This table gives density, band gap, volume per atom and elastic constant C12 for 6 crystals that contain selenium. They were computed in the unnamed code at the HISS level.

| crystal | density (g/cm³) | band gap (eV) | volume per atom (Å³) | C12 (GPa) |
|---|---|---|---|---|
| LiGaSe2 (I-42d) | 4.227 | 3.7 | 23.0 | 26.30 |
| Zn2SeO (P-4m2) | 5.739 | 2.1 | 16.3 | 70.45 |
| MgCu2SiSe4 (I-42m) | 4.666 | 2.6 | 22.0 | 56.23 |
| Mg2AlAgSe4 (I-42m) | 4.086 | 3.3 | 25.4 | 46.73 |
| Cd2SeO (P-4m2) | 6.303 | 1.3 | 21.1 | 71.45 |
| MgAg2SiSe4 (I-42m) | 4.824 | 2.3 | 25.1 | 47.58 |

The band gap and the elastic constant C12 tend to move in opposite directions: a larger band gap usually goes with a lower elastic constant C12. Compare MgCu2SiSe4 and MgAg2SiSe4: the band gap is 2.6 eV for MgCu2SiSe4 and 2.3 eV for MgAg2SiSe4, while the elastic constant C12 is 56.23 GPa and 47.58 GPa. So the crystal with the larger band gap here has the higher elastic constant C12. The highest elastic constant C12 in the table belongs to Cd2SeO, at 71.45 GPa, and the lowest to LiGaSe2, at 26.30 GPa. Whether each of these crystals can be made is not shown by such calculations. Some exist only on paper.